Below are the calculated electron mean free path at 300 K and c-axis Drude plasma energy of 7 crystals that contain calcium. All values were obtained with r2SCAN in the unnamed plane-wave code.

| crystal | electron mean free path at 300 K (nm) | c-axis Drude plasma energy (eV) |
|---|---|---|
| CaCo2Ge2 (I4/mmm) | 14.21 | 4.6 |
| CaNi2Ge2 (I4/mmm) | 5.95 | 5.3 |
| CaPt5 (P6/mmm) | 7.62 | 5.8 |
| CaAg2Ge2 (I4/mmm) | 13.83 | 6.2 |
| CaCuO2 (P4/mmm) | 31.04 | 0.6 |
| CaSi2 (CdI2 type) | 19.43 | 2.4 |
| CaCu2Ge2 (I4/mmm) | 12.82 | 6.9 |

The c-axis Drude plasma energy ranges from 0.6 eV for CaCuO2 to 6.9 eV for CaCu2Ge2. In most cases, a higher c-axis Drude plasma energy goes with a shorter electron mean free path at 300 K. The tendency does not hold for CaAg2Ge2 and CaNi2Ge2. Although CaAg2Ge2 has the higher c-axis Drude plasma energy, 6.2 eV compared with 5.3 eV, its electron mean free path at 300 K of 13.83 nm is longer than the 5.95 nm of CaNi2Ge2. Crystals that contain germanium, 4 in number, average a c-axis Drude plasma energy of 5.8 eV. The rest average 2.9 eV.